The table below lists the mean nearest-neighbour distance and minimum direct gap of 7 crystals that contain germanium, calculated with PBE in VASP 6.6.1. Note on the mean atomic mass: it follows from the composition and is not an output of the calculations.

```json
[
  {"crystal": "ZrSi2GeO8", "structure": "R3m", "mean nearest-neighbour distance (Å)": 1.66, "mean atomic mass (u)": 29, "minimum direct gap (eV)": 3.832},
  {"crystal": "K2Si2Ge2O7", "structure": "P-3m1", "mean nearest-neighbour distance (Å)": 1.88, "mean atomic mass (u)": 30, "minimum direct gap (eV)": 3.787},
  {"crystal": "Zr2SiGeO8", "structure": "I-4m2", "mean nearest-neighbour distance (Å)": 1.78, "mean atomic mass (u)": 34, "minimum direct gap (eV)": 4.709},
  {"crystal": "ZnGeO2", "structure": "Cmc2_1", "mean nearest-neighbour distance (Å)": 1.91, "mean atomic mass (u)": 43, "minimum direct gap (eV)": 2.016},
  {"crystal": "GeSnN2", "structure": "P2_1/c", "mean nearest-neighbour distance (Å)": 1.94, "mean atomic mass (u)": 55, "minimum direct gap (eV)": 1.568},
  {"crystal": "Si3Ge5", "structure": "Cm", "mean nearest-neighbour distance (Å)": 2.41, "mean atomic mass (u)": 56, "minimum direct gap (eV)": 0.207},
  {"crystal": "Hf2PdPtSiGe", "structure": "Pmm2", "mean nearest-neighbour distance (Å)": 2.64, "mean atomic mass (u)": 127, "minimum direct gap (eV)": 0.847}
]
```

Zr2SiGeO8 tops the table for minimum direct gap with 4.709 eV, while Si3Ge5 comes last with 0.207 eV. Sorting the table by mean nearest-neighbour distance shows the minimum direct gap generally decreasing, with some exceptions. Zr2SiGeO8 and ZrSi2GeO8 go against this tendency. Zr2SiGeO8 has the larger mean nearest-neighbour distance (1.78 Å against 1.66 Å), yet its minimum direct gap is larger (4.709 eV against 3.832 eV). The mean minimum direct gap is 3.586 eV among the 4 crystals that contain oxygen and 0.874 eV among the rest.